Crystals of three elements and their calculated minimum optical phonon frequency and volume per atom

The minimum optical phonon frequency and volume per atom given below for 12 crystals of three elements come from calculations with PBEsol in the unnamed code.

```
crystal             min. optical phonon at Γ (cm⁻¹)  volume per atom (Å³)
TaV2N3 (P-6m2)                                  179                  9.18
Hf2WC3 (I4/mmm)                                 129                 11.43
Al4Ni3Rh (P4/mmm)                               130                 12.13
CoCuSi2 (Pmc2_1)                                154                 12.16
Zn2CuPd (P4/mmm)                                134                 13.05
Zr4SiC3 (P6_3/mmc)                               56                 14.31
GaIn3N4 (P-43m)                                 117                 14.37
Al12CuRu (Amm2)                                 -33                 15.62
LaAl3Pd2 (P6/mmm)                               113                 18.21
TiPb2O6 (C222)                                  -68                 23.65
Hg3SeS2 (Imm2)                                   23                 26.46
Hg2TeSe (I-42d)                                  18                 31.55
```

At one end of the range sits Hg2TeSe, whose volume per atom is 31.55 Å³, and at the other end sits TaV2N3, with 9.18 Å³. As a rule, though not in every case, the crystals with a larger volume per atom are those with a lower minimum optical phonon frequency. CoCuSi2 and Hf2WC3 go against this tendency: with a volume per atom of 12.16 Å³, CoCuSi2 exceeds Hf2WC3 (11.43 Å³) in this respect, yet its minimum optical phonon frequency, 154 cm⁻¹, is higher than that of Hf2WC3, 129 cm⁻¹. For reading the phonon table, a negative frequency is the usual way of writing an imaginary one, and it tells us that the structure is not stable in the form considered here.